Using the unnamed code with r2SCAN, we calculated the minimum direct gap and mean nearest-neighbour distance of 12 single layers that contain selenium, and the results are collected in the table.

```
crystal     minimum direct gap (eV)  mean nearest-neighbour distance (Å)
ScInSe3                         1.0                               2.6630
InSbTe2Se                       1.0                               2.9013
Sc3BiTe5Se                      1.2                               2.8272
ZrSe2                           1.5                               2.6973
Bi6Te4Se4S                      1.5                               2.9758
Zr3SeS5                         1.5                               2.5768
Bi2TeSeS                        1.6                               2.8993
PtSe2                           1.8                               2.5116
In6TeSe3S2                      2.0                               2.6199
Al6Se5S                         2.3                               2.4157
Al6TeSe3S2                      2.3                               2.4165
Ga6TeSe3S2                      2.5                               2.4311
```

Sorting by minimum direct gap shows a tendency: the larger the minimum direct gap, the smaller the mean nearest-neighbour distance, with some departures. Bi6Te4Se4S and ScInSe3 run against this tendency: Bi6Te4Se4S has the larger minimum direct gap of the two (1.5 eV against 1.0 eV), yet its mean nearest-neighbour distance is larger (2.9758 Å against 2.6630 Å).